# Table of volume per atom, density of states near the Fermi level, Fermi velocity and density for crystals of three elements

For each of 8 crystals of three elements the table gives volume per atom, density of states near the Fermi level, Fermi velocity and density from PBEsol calculations run in VASP 6.6.1.

```
crystal,structure,volume per atom (Å³),DOS within 0.2 eV of the Fermi level (states/eV per atom),mean Fermi velocity (×10⁵ m/s),density (g/cm³)
MgNiH2,P4/mmm,8.34,0.172,7.901,4.23
Li2GaRh,F-43m,12.93,0.326,7.843,5.99
ZnInGe,half-Heusler,21.97,0.514,9.271,6.37
ZnCoO2,R-3m,9.41,0.664,1.384,6.90
La2MgTl,Heusler,29.79,0.974,2.374,7.06
InAgSn2,P-3m1,25.45,0.395,8.971,7.50
Co2PI,R-3m,15.04,0.724,2.601,7.61
TiTaMo2,Imm2,15.93,0.853,4.351,10.97
```

The density is highest for TiTaMo2 (10.97 g/cm³) and lowest for MgNiH2 (4.23 g/cm³). On the whole, the density is higher for crystals whose density of states near the Fermi level is higher. Not every pair fits. Although the density of states near the Fermi level of ZnCoO2 is higher than that of InAgSn2 (0.664 states/eV per atom, 0.395 states/eV per atom), its density, 6.90 g/cm³, is lower than the 7.50 g/cm³ of InAgSn2.